# Minimum direct gap and effective electron mass of single layers

Calculated minimum direct gap and effective electron mass of 7 single layers. Method LDA, program GPAW. The structures used had been relaxed with r2SCAN+D3(BJ).

| crystal | minimum direct gap (eV) | electron mass (mₑ) |
|---|---|---|
| Ga4Se3S | 2.1 | 0.2 |
| GaS | 2.6 | 0.5 |
| PtSnS4 | 1.6 | 0.5 |
| SiP2 | 1.5 | 0.3 |
| Sb6Te4Se4S | 1.0 | 0.1 |
| HfS2 | 1.9 | 0.4 |
| PbF4 | 3.0 | 1.1 |

On the whole, the larger the minimum direct gap, the larger the effective electron mass. Against the trend, Ga4Se3S has a larger minimum direct gap than PtSnS4, 2.1 eV against 1.6 eV, while its effective electron mass of 0.2 mₑ is smaller than the 0.5 mₑ of PtSnS4. PbF4 tops the table in minimum direct gap with 3.0 eV, and Sb6Te4Se4S comes last with 1.0 eV.